## Results for sheets that contain tin: minimum direct gap, electron affinity and ionisation energy

For each of 6 sheets that contain tin, the minimum direct gap, electron affinity and ionisation energy were calculated with PBEsol using GPAW 26.7.0 and are given in the table below. Before these calculations, all structures had been relaxed with PBE+D3(BJ).

```
crystal          form  minimum direct gap (eV)  electron affinity (eV)  ionisation energy (eV)
BaSnF4       2 layers                    3.308                     2.3                     5.6
SnO          2 layers                    2.120                     3.6                     4.6
PtSnS4   single layer                    1.732                     4.9                     6.1
PtSnSe4      2 layers                    0.881                     4.7                     5.3
TiSn2S6      2 layers                    0.870                     6.0                     6.4
HfSnS4       2 layers                    0.836                     6.3                     6.5
```

The electron affinity and the minimum direct gap tend to move in opposite directions. Where the electron affinity is larger, the minimum direct gap is mostly smaller. The tendency does not hold for PtSnS4 and PtSnSe4. Although PtSnS4 has the larger electron affinity, 4.9 eV against 4.7 eV, its minimum direct gap of 1.732 eV is larger than the 0.881 eV of PtSnSe4. For the 3 crystals that contain sulfur, the mean minimum direct gap is 1.146 eV, compared with 2.103 eV for the others. The minimum direct gap ranges from 0.836 eV for HfSnS4 to 3.308 eV for BaSnF4.